Calculations with PBEsol, carried out in the unnamed plane-wave code, give the formation energy, c-axis product of resistivity and mean free path and lattice parameter c of the 7 crystals of space group P6/mmm that contain boron listed below.

```
crystal	formation energy (eV/atom)	c-axis product of resistivity and mean free path (×10⁻¹⁶ Ω m²)	c (Å)
LaAg3B2	0.35	8.199	3.1524
AlB2	-0.07	6.737	3.2597
LuB2	-0.75	11.439	3.6473
LaIr3B2	-0.65	10.762	3.0754
SrB2	0.13	14.722	4.3782
LaRh3B2	-0.70	5.094	3.1236
YB2	-0.63	14.258	3.8257
```

Where the lattice parameter c is larger, the c-axis product of resistivity and mean free path is mostly larger too. An exception to the tendency is found in AlB2 and LaIr3B2, where the lattice parameter c is larger for AlB2 (3.2597 Å versus 3.0754 Å) while the c-axis product of resistivity and mean free path of AlB2 is smaller (6.737 ×10⁻¹⁶ Ω m² versus 10.762 ×10⁻¹⁶ Ω m²). With 14.722 ×10⁻¹⁶ Ω m², SrB2 shows the largest c-axis product of resistivity and mean free path of the set, whereas LaRh3B2, at 5.094 ×10⁻¹⁶ Ω m², shows the smallest c-axis product of resistivity and mean free path. Averaged over the 3 crystals that contain lanthanum, the c-axis product of resistivity and mean free path is 8.018 ×10⁻¹⁶ Ω m². For the remaining crystals the mean is 11.789 ×10⁻¹⁶ Ω m². LaIr3B2 and LaRh3B2 have nearly the same lattice parameter c, 3.0754 Å and 3.1236 Å, but clearly different c-axis product of resistivity and mean free path, 10.762 ×10⁻¹⁶ Ω m² and 5.094 ×10⁻¹⁶ Ω m².